## Summary of density, formation energy and mean nearest-neighbour distance for crystals that contain cadmium

Listed below are 12 crystals that contain cadmium together with their density, formation energy and mean nearest-neighbour distance. Each value comes from a calculation with PBEsol in VASP.

```
crystal                density (g/cm³)  formation energy (eV/atom)  mean nearest-neighbour distance (Å)
CdCO3 (R-3c)                       5.0                     -1.4196                               1.4948
CdAl2O4 (Cmcm)                     5.7                     -2.4571                               1.9544
Al2CdSnO6 (P-6m2)                  5.2                     -1.6739                               1.9960
MgCdNiO3 (Cmcm)                    5.9                     -1.4026                               2.0301
Mg2ZnCdO4 (P4mm)                   5.7                     -1.9463                               2.0945
ZnCd3O4 (Pmm2)                     6.7                     -1.0947                               2.1264
MgZn3Cd2S6 (P31m)                  4.1                     -0.8237                               2.3656
Zn3Cd5S8 (Cm)                      4.7                     -0.6779                               2.3999
Nb2Cd3P4 (P-43m)                   5.5                     -0.0078                               2.4884
CdAuGe8 (Cmmm)                     7.2                      0.1659                               2.5257
MgCdTeSe (I2_12_12_1)              4.7                     -0.7272                               2.6545
TiCd (P4/nmm)                      7.3                     -0.0857                               2.8318
```

In most cases, a higher formation energy goes together with a larger mean nearest-neighbour distance. Comparing CdCO3 with Mg2ZnCdO4 shows an exception. The formation energy of CdCO3 is higher (-1.4196 eV/atom against -1.9463 eV/atom), while its mean nearest-neighbour distance is smaller (1.4948 Å against 2.0945 Å). The formation energy of CdCO3 (-1.4196 eV/atom) is close to that of MgCdNiO3 (-1.4026 eV/atom), but the mean nearest-neighbour distance is clearly different, at 1.4948 Å against 2.0301 Å.